# Films with (10-10) faces that contain iron compared by maximum atomic spin moment, density of states near the Fermi level and surface energy

We calculated the maximum atomic spin moment, density of states near the Fermi level and surface energy of 10 films with (10-10) faces that contain iron with PBEsol, running the calculations in GPAW 26.7.0. The table gathers the results.

| crystal | crystal structure | film | max. spin moment of an atom (μB) | DOS within 0.2 eV of the Fermi level (states/eV per atom) | surface energy (J/m²) |
|---|---|---|---|---|---|
| Mn3FeTe4(10-10) | P-3m1 | 7.1 Å | 3.5 | 0.83 | 0.666 |
| FePd(10-10) | NiAs type | 9.2 Å | 3.0 | 0.81 | 1.810 |
| CrFeTe2(10-10) | P-3m1 | 6.9 Å | 3.0 | 0.99 | 0.790 |
| FeNi(10-10) | R-3m | 5.7 Å | 2.8 | 1.13 | 2.674 |
| CrFeSb2(10-10) | P-3m1 | 13.6 Å | 2.7 | 0.94 | 1.345 |
| NbFe2(10-10) | P6_3/mmc | 4.1 Å | 2.2 | 1.46 | 3.171 |
| Be2Fe(10-10) | P6_3/mmc | 7.2 Å | 2.2 | 0.47 | 3.509 |
| Fe2Si(10-10) | P-3m1 | 6.7 Å | 2.2 | 0.84 | 2.564 |
| FeSe(10-10) | NiAs type | 12.9 Å | 2.2 | 1.12 | 0.807 |
| FeGe(10-10) | P6/mmm | 5.7 Å | 2.0 | 0.68 | 1.846 |

Start by finding the ends of the range. NbFe2(10-10) has the highest density of states near the Fermi level in the table, 1.46 states/eV per atom, and Be2Fe(10-10) has the lowest density of states near the Fermi level, 0.47 states/eV per atom. The maximum atomic spin moment and the density of states near the Fermi level do not follow each other in any clear way across these crystals.